### Crystals that contain magnesium: volume per atom and density

The table lists the volume per atom and density of 18 crystals that contain magnesium, calculated with CHGNet 0.3.0+D3(BJ) in the chgnet package. The mean atomic mass does not come from the calculations. It follows from the formula.

| crystal | structure | volume per atom (Å³) | mean atomic mass (u) | density (g/cm³) |
|---|---|---|---|---|
| MgCl2 | CdI2 type | 22.3 | 31.74 | 2.37 |
| MgBe2P2 | P-3m1 | 13.8 | 20.86 | 2.52 |
| MgSiAs2 | I-42d | 22.9 | 50.56 | 3.67 |
| MgZnSeS | R3m | 22.6 | 50.18 | 3.69 |
| MgZnSeS | P3m1 | 22.6 | 50.18 | 3.69 |
| MgTe | zinc blende | 32.9 | 75.95 | 3.84 |
| SrMg2N2 | P-3m1 | 14.1 | 32.85 | 3.88 |
| MgCd2S3 | P3m1 | 24.2 | 57.55 | 3.95 |
| Mg3Zn5O8 | Imm2 | 12.5 | 32.99 | 4.37 |
| Mg2Zn3CdSe6 | P3m1 | 24.7 | 69.25 | 4.66 |
| MgZnTe2 | R3m | 30.5 | 86.22 | 4.70 |
| MgZn3O4 | Cm | 12.1 | 35.56 | 4.90 |
| MgIn2Se4 | R-3m | 26.6 | 81.40 | 5.08 |
| MgZn5O6 | P3m1 | 12.1 | 37.27 | 5.12 |
| MgAgP | Pnma | 16.9 | 54.38 | 5.34 |
| MgCdSnO3 | P4mm | 13.8 | 50.57 | 6.10 |
| MgMoN2 | P6_3/mmc | 9.6 | 37.07 | 6.42 |
| Mg2PbN2 | P-3m1 | 14.1 | 56.76 | 6.70 |

The volume per atom peaks at 32.9 Å³ for MgTe and bottoms out at 9.6 Å³ for MgMoN2. In most pairs of crystals, the one with the higher mean atomic mass also has the larger volume per atom. MgZn5O6 breaks the pattern relative to MgCl2. Its mean atomic mass is higher (37.27 u against 31.74 u), and still its volume per atom is smaller (12.1 Å³ against 22.3 Å³). Likewise, MgMoN2 shows a higher mean atomic mass than MgBe2P2 (37.07 u versus 20.86 u) and still has a volume per atom (9.6 Å³) that is smaller than that of MgBe2P2 (13.8 Å³). Crystals that contain oxygen (4 of them) reach a mean volume per atom of 12.6 Å³, against 21.3 Å³ for the rest.